# Calculated density and band gap of crystals that contain zinc

For 11 crystals that contain zinc, the density and band gap were calculated with PBE in VASP 6.6.1 and are given below.

| crystal | density (g/cm³) | band gap (eV) |
|---|---|---|
| Zn5Pb (R32) | 7.52 | 0.00 |
| ZnGeS2 (R-3m) | 4.56 | 0.00 |
| Zr3Zn4W3 (Amm2) | 10.51 | 0.00 |
| Zn3HgO4 (P3m1) | 6.99 | 0.00 |
| Zn4TeO3 (P-43m) | 5.74 | 0.00 |
| ZnSiSb2 (R3m) | 4.88 | 0.00 |
| ZnSn2Se3 (I4/mmm) | 5.77 | 0.00 |
| ZnCu2GeSe4 (I-42m) | 5.33 | 0.00 |
| Zn4SnTeSe4 (R3m) | 4.46 | 0.66 |
| Mg3Zn2CdSe3S3 (Cm) | 3.70 | 1.65 |
| Ca2MgZn3O6 (R3) | 3.93 | 1.72 |

The highest density belongs to Zr3Zn4W3 and the lowest density to Mg3Zn2CdSe3S3. Across the table, the band gap largely falls as the density rises. Ca2MgZn3O6 and Mg3Zn2CdSe3S3 do not follow this: Ca2MgZn3O6 has the higher density (3.93 g/cm³ against 3.70 g/cm³), but its band gap is larger (1.72 eV against 1.65 eV).